Computed distance to the site's neighbours and change in volume per atom of point defects in crystals that contain zirconium

We calculated the distance to the site's neighbours and change in volume per atom of 18 point defects in crystals that contain zirconium with PET-OMAD-S. The calculations were run in UPET 0.3.1, and the results are collected in the table below.

| crystal | crystal structure | defect | mean distance to neighbours (Å) | change in volume (%) |
|---|---|---|---|---|
| ZrTi2N3 | Immm | Mo-doped, cell of 30 atoms | 2.183 | -1.3 |
| Zr2HfN3 | P-3m1 | 12.5% Ta | 2.227 | -1.1 |
| ZrHf3N4 | I4/mmm | 6.25% C | 2.238 | 0.5 |
| ZrTa2C3 | P-3m1 | 16.7% B | 2.278 | 1.5 |
| ZrHf3C2N2 | Pmm2 | 12.5% O | 2.361 | 0.2 |
| ZrHf2C2N | P3m1 | 25% Sn, +2.4% biaxial strain in the (0001) plane | 2.383 | 0.7 |
| ZrHfAl4C5 | R3m | Si-doped, cell of 33 atoms | 2.530 | 3.0 |
| ZrAlNi | P-62m | 16.7% Au | 2.573 | 3.2 |
| ZrTiSi4 | F222 | Nb-doped, cell of 36 atoms | 2.695 | -1.1 |
| ZrW2 | cubic Laves | Nb-doped, cell of 24 atoms | 2.703 | 0.5 |
| ZrAs2 | Pnma | 12.5% Ge | 2.838 | -0.3 |
| Zr2Ir | I4/mcm | Ag-doped, cell of 24 atoms | 2.841 | 0.2 |
| ZrNi2 | cubic Laves | Y-doped, cell of 24 atoms | 2.923 | 1.0 |
| ZrCr2 | cubic Laves | Y-doped, cell of 24 atoms | 2.996 | 1.1 |
| ZrHf3 | Pmm2 | 25% Nb | 3.094 | -1.4 |
| ZrHfMo4 | F-43m | V-doped, cell of 24 atoms | 3.104 | -1.5 |
| Zr3Hf2Pb | P-6m2 | 8.33% Ti | 3.137 | -1.0 |
| Zr6In2Co | P-62m | Hf-doped, cell of 27 atoms | 3.172 | -0.2 |

The change in volume per atom ranges from -1.5 % for V-doped ZrHfMo4 to 3.2 % for ZrAlNi with 16.7% Au. No clear connection between the change in volume per atom and the distance to the site's neighbours can be seen in these data. For the 4 crystals that contain carbon, the mean change in volume per atom comes to 1.4 %. The remaining crystals give a mean of -0.1 %.